Calculated mean nearest-neighbour distances of crystals of space group P3m1

For 12 crystals of space group P3m1, the table gives mean nearest-neighbour distances as calculated with PBE in VASP. Only the formula is needed for the mean atomic mass, so this column is not a calculated result.

```
crystal      mean atomic mass (u)  mean nearest-neighbour distance (Å)
LuScAl2O6                      37                                 1.91
ZrSi4Ge2C3                     38                                 2.12
Li3Cu5                         42                                 2.59
Si5Ge3                         45                                 2.40
AlCu                           45                                 2.57
Si2Ge2PbC                      70                                 2.31
InCu7Ag2Sn2                    84                                 2.67
In6SbAs2P3                     88                                 2.63
Cd6Se5S                        92                                 2.65
ZnCd2TeSe2                     96                                 2.62
CdHgTeSe                      130                                 2.75
La2Au2GePb                    159                                 2.94
```

At the top of the range, La2Au2GePb reaches a mean nearest-neighbour distance of 2.94 Å. At the bottom stands LuScAl2O6 with 1.91 Å. The mean nearest-neighbour distance and the mean atomic mass tend to rise together: a crystal whose mean nearest-neighbour distance is larger usually has a higher mean atomic mass. Compare Li3Cu5 with Si2Ge2PbC: Li3Cu5 has the larger mean nearest-neighbour distance, 2.59 Å against 2.31 Å, and still its mean atomic mass (42 u) is lower than that of Si2Ge2PbC (70 u). For Li3Cu5 and ZnCd2TeSe2, similar values of mean nearest-neighbour distance, 2.59 Å and 2.62 Å, come with distinct values of mean atomic mass, 42 u and 96 u.